### The formation energy, minimum optical phonon frequency and Young's modulus of crystals that contain chlorine

Here are 16 crystals that contain chlorine with their formation energy, minimum optical phonon frequency and Young's modulus. None of these numbers were measured. They come from PBE+D3(BJ) calculations run in VASP. The mean atomic mass is bookkeeping. It follows from the formula of each crystal.

```
crystal           formation energy (eV/atom)  min. optical phonon at Γ (cm⁻¹)  Young's modulus (GPa)  mean atomic mass (u)
CaMgCl4 (P2/m)                         -2.24                             74.5                  28.67                  34.4
In2BrClO2 (Pmm2)                       -1.43                             51.9                  51.02                  62.8
Cu2ICl (P4mm)                          -0.31                             41.7                  27.44                  72.4
CdGeCl6 (R3)                           -0.99                             48.6                  18.86                  49.7
HfTiN2Cl2 (Pmm2)                       -1.76                             86.5                  82.43                  54.2
MgCdCl4 (C2/m)                         -1.58                             69.4                  29.14                  46.4
TiCdCl6 (C2)                           -1.44                             25.8                  15.73                  46.6
Hf2PS2Cl (Pm)                          -1.38                             62.0                  59.50                  81.3
ZrHfCl4F4 (P2)                         -2.77                             30.5                  14.43                  48.8
KNbCl6 (F-43m)                         -1.57                            -27.1                  12.65                  43.1
CaCdCl4 (C2/m)                         -1.85                             53.1                  25.46                  49.0
MgCdCl4 (P2/m)                         -1.58                             64.7                  28.76                  46.4
Ti2BrN2Cl (Pmm2)                       -1.57                             78.4                  83.72                  39.9
SnPbCl6 (R3)                           -1.14                             38.8                  13.23                  67.3
MnPbI2Cl2 (P2/m)                       -1.00                             38.7                  23.27                  97.8
HfTiCl8 (P2)                           -1.80                             44.3                  16.58                  51.0
```

- Ti2BrN2Cl has the highest Young's modulus in the table, at 83.72 GPa. KNbCl6 has the lowest, at 12.65 GPa.
- Crystals with a higher minimum optical phonon frequency mostly have a higher Young's modulus as well. The rule is not strict, though.
- Not every crystal fits. CaMgCl4 has a higher minimum optical phonon frequency than In2BrClO2, 74.5 cm⁻¹ against 51.9 cm⁻¹. Yet its Young's modulus is lower, 28.67 GPa against 51.02 GPa.
- 4 crystals in the table contain titanium. Their mean Young's modulus is 49.62 GPa. For the rest, it is 27.70 GPa.

The table lists phonon frequencies. Negative values are a common way to write imaginary frequencies. Where they appear, the structure is unstable in this form.